**Poisson's ratio and density across crystals that contain nitrogen**

The table below lists the Poisson's ratio and density of 12 crystals that contain nitrogen, all calculated with LDA in VASP.

| crystal | Poisson's ratio | density (g/cm³) |
|---|---|---|
| TaN (WC type) | 0.22 | 15.4 |
| TaNbN2 (P-6m2) | 0.22 | 11.9 |
| YSc2InN4 (Pmm2) | 0.23 | 6.0 |
| ScAlGaN3 (P3m1) | 0.24 | 5.4 |
| WMo3N4 (P-6m2) | 0.25 | 11.2 |
| CrWMo2N4 (P-3m1) | 0.25 | 10.8 |
| ScInN2 (Pmmn) | 0.26 | 6.7 |
| HfNbN2 (P-6m2) | 0.26 | 11.7 |
| YAlGa2N4 (P2/m) | 0.26 | 6.3 |
| Y2Al3GaN6 (P3m1) | 0.28 | 5.6 |
| ScN (P6_3/mmc) | 0.32 | 3.8 |
| ScGa2N3 (P3m1) | 0.34 | 5.2 |

There is a general tendency for the Poisson's ratio to be lower when the density is higher, but it is a tendency, not a strict rule. For HfNbN2 and YSc2InN4, the density is 11.7 g/cm³ and 6.0 g/cm³, and the Poisson's ratio is 0.26 and 0.23. Here the crystal with the higher density has the higher Poisson's ratio, against the tendency.

Not every crystal in this list can necessarily be made. Calculations of this kind cannot show that, and some of the entries exist only on paper.